For 14 films that contain molybdenum, we calculated the density of states near the Fermi level, surface energy and work function using PBEsol as implemented in VASP, and the results are collected here.

```
crystal         crystal structure    film  DOS within 0.2 eV of the Fermi level (states/eV per atom)  surface energy (J/m²)  work function (eV)
WMoN2(110)                   Pmm2   9.1 Å                                                       0.66                    2.0                3.92
VMoC2(10-10)                 R-3m   4.3 Å                                                       0.56                    3.3                4.50
OsMo(11-20)               WC type   9.6 Å                                                       0.79                    3.2                4.45
ZrMoN2(11-20)               P-6m2   7.5 Å                                                       0.71                    1.8                3.77
TaWMoP3(11-20)               P3m1   8.1 Å                                                       0.75                    2.7                4.51
TaMo(100)                    Cmmm   8.0 Å                                                       1.11                    3.5                3.99
Mo5As4(110)                  I4/m  20.3 Å                                                       0.52                    1.2                4.21
MoP4(001)                    C2/c   5.4 Å                                                       0.43                    1.2                5.05
TaW2Mo3(010)                 Cmm2   9.0 Å                                                       0.82                    3.2                4.79
NbW2Mo2(010)                 Fmm2   6.7 Å                                                       0.99                    3.3                4.82
MoB2(10-10)              P6_3/mmc   7.6 Å                                                       0.34                    3.1                4.45
WMo2(010)                    C2/m   4.4 Å                                                       1.05                    3.2                4.53
MoN(10-10)              NiAs type  10.0 Å                                                       0.75                    1.6                4.27
Ta2MoSi6(001)                C222  19.6 Å                                                       0.50                    2.5                4.04
```

At the two ends of the work function range sit MoP4(001), with 5.05 eV, and ZrMoN2(11-20), with 3.77 eV. Here the work function and the surface energy appear largely unrelated. The mean work function comes to 3.99 eV across the 3 crystals that contain nitrogen, and to 4.49 eV across the others.